# Net spin moment per atom, mean nearest-neighbour distance and density of states near the Fermi level in crystals of space group P4/mmm, calculated values

For 18 crystals of space group P4/mmm, the table gives the net spin moment per atom, mean nearest-neighbour distance and density of states near the Fermi level as calculated with PBE using VASP 6.6.1.

```
crystal,net moment per atom (μB),mean nearest-neighbour distance (Å),DOS within 0.2 eV of the Fermi level (states/eV per atom)
FeNi2Ge,0.61,2.54,0.75
MnFePt6,1.10,2.76,0.84
Mn3Zn2Al,1.39,2.63,0.72
La2VFeO6,0.45,2.09,0.43
Ba2ZrVO6,0.10,2.18,0.26
CaOsTeO2,0.03,2.33,0.49
NaNb2FeO6,0.32,2.15,0.59
TiCu,0.46,2.72,1.33
Fe6CoPt,2.29,2.50,0.60
Mg2TiCrO6,0.20,2.03,0.31
Fe5Co3Pt2,2.02,2.52,0.75
TaCrC2,0.56,2.17,0.50
AlFe2Co3,1.60,2.45,0.46
AlNiBi2O6,0.02,2.05,0.10
NbCrSiC,0.43,2.29,0.56
Fe3Pd2Pt,1.64,2.69,0.67
TaFeSn2O6,0.40,2.12,0.30
Ce2AlFeO6,0.35,2.04,1.60
```

At 2.29 μB, the net spin moment per atom of Fe6CoPt is the largest in the table. That of AlNiBi2O6, at 0.02 μB, is the smallest. Crystals with a larger mean nearest-neighbour distance tend to have a larger net spin moment per atom, though not in every case. CaOsTeO2 has a larger mean nearest-neighbour distance than La2VFeO6 (2.33 Å against 2.09 Å). Its net spin moment per atom, at 0.03 μB, is nevertheless smaller than the 0.45 μB of La2VFeO6. A mean net spin moment per atom of 1.97 μB holds for the 3 crystals that contain cobalt, and one of 0.54 μB for the others. A near match in mean nearest-neighbour distance (2.54 Å for FeNi2Ge, 2.52 Å for Fe5Co3Pt2) comes with a clear gap in net spin moment per atom (0.61 μB against 2.02 μB).